Exercise: comparing defect formation energy and density of states near the Fermi level across point defects in crystals that contain tellurium

The values in the table are not measured but calculated: defect formation energy and density of states near the Fermi level for 9 point defects in crystals that contain tellurium, obtained with PBE+D3(BJ) in the unnamed plane-wave code.

| crystal | crystal structure | defect | defect formation energy (eV) | DOS within 0.4 eV of the Fermi level (states/eV per atom) |
|---|---|---|---|---|
| VGaTe4 | P2/m | Te vacancy (next to 2 Ga and 1 V), cell of 23 atoms | 1.1 | 0.56 |
| HfTaTeSe3 | Pm | Se vacancy (site 4 of 6), cell of 23 atoms | 3.7 | 0.50 |
| TaMoTeS3 | P3m1 | Te-on-Mo antisite, cell of 24 atoms | 4.2 | 0.47 |
| ZrTiTeSe3 | Pm | Se vacancy (site 2 of 3), cell of 23 atoms | 2.4 | 0.41 |
| PtTeS | P-3m1 | S-on-Te antisite, cell of 24 atoms | -0.1 | 0.38 |
| BaZrTe6 | Amm2 | Zr interstitial, cell of 33 atoms | -0.5 | 0.38 |
| HfTe2 | CdI2 type | Te vacancy, cell of 26 atoms | 1.8 | 0.37 |
| Hf2TeSe2S | Pm | Se vacancy (site 1 of 2), cell of 23 atoms | 3.3 | 0.32 |
| ZrHf2Te3Se3 | P3m1 | Zr vacancy, cell of 35 atoms | 4.9 | 0.28 |

For this set, the density of states near the Fermi level and the defect formation energy appear to be unrelated. In this set, no crystal has a density of states near the Fermi level above that of the Te vacancy in VGaTe4 (0.56 states/eV per atom), and none has one below that of the Zr vacancy in ZrHf2Te3Se3 (0.28 states/eV per atom). The 3 crystals that contain zirconium have a mean density of states near the Fermi level of 0.36 states/eV per atom. The others have a mean of 0.43 states/eV per atom. Each defect is neutral, and its energy is taken relative to the pure elements with which atoms are exchanged.